This section collects densities of states near the Fermi level for 10 crystals that contain germanium. The values are results of r2SCAN calculations carried out with VASP. The crystal structures used here had been relaxed beforehand with PBEsol. Note on the table: the mean atomic mass follows from the formula and is not an output of the calculations.

| crystal | mean atomic mass (u) | DOS within 0.2 eV of the Fermi level (states/eV per atom) |
|---|---|---|
| Mn3GaCo3Ge (P4mm) | 60 | 0.8 |
| Co3MoGe4 (R3) | 70 | 0.5 |
| AuGe2SbTe5 (P3m1) | 122 | 0.5 |
| TiSiGe (Fdd2) | 50 | 0.3 |
| CoCuSiGe (Pm) | 56 | 0.3 |
| Pt4SiGe3 (Pm) | 128 | 0.2 |
| ZnGeN2 (P-6m2) | 42 | 0.2 |
| Ge3Pb5C2 (I-4m2) | 128 | 0.2 |
| Ge2SnC (R3m) | 69 | 0.1 |
| Ge2Sn (P-3m1) | 88 | 0.0 |

Among these crystals, Mn3GaCo3Ge has the highest density of states near the Fermi level (0.8 states/eV per atom), while Ge2Sn has the lowest (0.0 states/eV per atom). Comparing the mean atomic mass with the density of states near the Fermi level across the table reveals no consistent pattern. Although Co3MoGe4 and Ge2SnC are very close in mean atomic mass, at 70 u and 69 u, their values of the density of states near the Fermi level, 0.5 states/eV per atom and 0.1 states/eV per atom, are clearly apart.